Calculated with LAK in VASP: minimum direct gaps of 6 crystals that contain barium. Before these calculations, all structures had been relaxed with HSE06. The formula alone gives the mean atomic mass. It is not an output of the calculations.

<table>
<tr><th>crystal</th><th>mean atomic mass (u)</th><th>minimum direct gap (eV)</th></tr>
<tr><td>Ba3Zr2PbO9 (P-3m1)</td><td>63</td><td>3.9</td></tr>
<tr><td>Ba3Zr2HfO9 (P-3m1)</td><td>61</td><td>4.3</td></tr>
<tr><td>Ba3Zr2TiO9 (P-3m1)</td><td>52</td><td>3.4</td></tr>
<tr><td>BaSnF6 (R-3m)</td><td>46</td><td>6.2</td></tr>
<tr><td>BaGeF6 (R-3m)</td><td>40</td><td>7.1</td></tr>
<tr><td>BaSiF6 (R-3m)</td><td>35</td><td>8.5</td></tr>
</table>

The minimum direct gap ranges from 3.4 eV for Ba3Zr2TiO9 to 8.5 eV for BaSiF6. As a rule, where the mean atomic mass is higher, the minimum direct gap is smaller. The tendency does not always hold. For Ba3Zr2PbO9, the mean atomic mass is higher than for Ba3Zr2TiO9 (63 u against 52 u), and still its minimum direct gap is larger (3.9 eV against 3.4 eV). Of the crystals listed, 3 contain oxygen. For them the minimum direct gap averages 3.9 eV. The remaining crystals average 7.3 eV. Down the group the minimum direct gap drops without a break: BaSiF6 8.5 eV, BaGeF6 7.1 eV, BaSnF6 6.2 eV.